**Volume per atom and density of crystals of space group I-4m2**

Each row is one of 11 crystals of space group I-4m2. The volume per atom and density come from calculations with MACE-MPA-0. The program was MACE.

```
crystal,volume per atom (Å³),density (g/cm³)
In5SbAs4,31.0,5.336
GaIn2As3,27.8,5.225
ZrSi2Ge3,23.7,4.257
VAlAs2Br2,23.0,4.671
GdYSi4,19.1,5.187
YGa3Pt,18.3,8.937
Al2GaP2N,16.6,3.331
ThHfSi2O8,12.4,6.647
NbAlO4,12.0,4.250
HfNbSi2O8,11.0,5.739
FeNiB2,7.8,7.268
```

- These crystals show no clear relation between density and volume per atom.
- To find the density, divide the mean atomic mass (in u) by the volume per atom (in Å³). Then multiply by 1.6605 for g/cm³.
- The mean density is 4.084 g/cm³ for the 3 crystals that contain aluminium, and 6.074 g/cm³ for the rest.